Values of formation energy, density and minimum optical phonon frequency for 7 crystals that contain germanium are given below. They were calculated with UPET 0.3.1 at the PET-MAD-S 1.6 level. The mean atomic mass needs no calculation. It is fixed by the formula.

| crystal | structure | formation energy (eV/atom) | mean atomic mass (u) | density (g/cm³) | min. optical phonon at Γ (cm⁻¹) |
|---|---|---|---|---|---|
| LaPt2GePb | Pmm2 | -0.7888 | 161.8 | 12.316 | -51 |
| Ge2BiSb3Te8 | C222 | -0.0043 | 124.3 | 6.377 | -119 |
| TlGeI3 | Cmcm | -0.6323 | 131.5 | 5.859 | -45 |
| GeSn4Te3S2 | I4mm | -0.2420 | 99.4 | 5.712 | -126 |
| Ge9Sn | R3m | 0.0272 | 77.2 | 5.292 | 37 |
| SrLuAl4Ge4 | P2/m | -0.4486 | 66.1 | 5.114 | 75 |
| RbLaAl2Ge2 | Pmm2 | -0.3605 | 70.6 | 4.505 | 53 |

For SrLuAl4Ge4 the minimum optical phonon frequency is 75 cm⁻¹, the highest value here. For GeSn4Te3S2 it is -126 cm⁻¹, the lowest value. The density and the minimum optical phonon frequency tend to move in opposite directions in this table. LaPt2GePb and GeSn4Te3S2 go against this tendency. LaPt2GePb has the higher density of the two (12.316 g/cm³ against 5.712 g/cm³). Yet its minimum optical phonon frequency is higher: -51 cm⁻¹ against -126 cm⁻¹.

Phonon frequencies are listed in the table. Any negative value denotes an imaginary frequency. This indicates that the structure is unstable in its present form.